**The lattice parameter a and density of crystals of space group P3m1 that contain arsenic**

This table holds calculated lattice parameter a and density for 14 crystals of space group P3m1 that contain arsenic. The method was rSCAN, run in VASP. The mean atomic mass is not a calculated result. It follows from the formula.

```
crystal,a (Å),mean atomic mass (u),density (g/cm³)
Ga3AsN4,3.2024,43,5.655
Al3As2P,3.9632,44,3.291
AlBSbAs,3.8304,59,4.629
Al3SbAs2,4.1318,59,3.904
Ga3As2P,3.9587,65,4.927
AlGaInAs3,4.0988,73,4.900
AlGaSbAs,4.1823,73,4.659
Ga3SbAs2,4.1231,80,5.359
Ga2SbAs3,4.0015,81,5.042
AlInSbAs,4.3335,85,4.857
GaIn2As3,4.2205,87,5.453
In3As2P,4.2689,88,5.284
In3SbAs2,4.4283,103,5.548
GaIn2Sb2As,4.4386,103,5.529
```

In lattice parameter a, GaIn2Sb2As leads the table with 4.4386 Å. Ga3AsN4 comes last with 3.2024 Å. In most pairs of crystals, the one with the larger lattice parameter a also has the higher mean atomic mass. Al3SbAs2 is an exception. Its lattice parameter a is larger than that of Ga2SbAs3, 4.1318 Å against 4.0015 Å. Yet its mean atomic mass is lower, 59 u against 81 u. The series Al3As2P 3.9632 Å, Ga3As2P 3.9587 Å, In3As2P 4.2689 Å replaces one element by the next one down its group. The lattice parameter a does not follow one direction. Of the crystals listed, 6 contain indium. Their lattice parameter a averages 4.2981 Å, against 3.9242 Å for the others.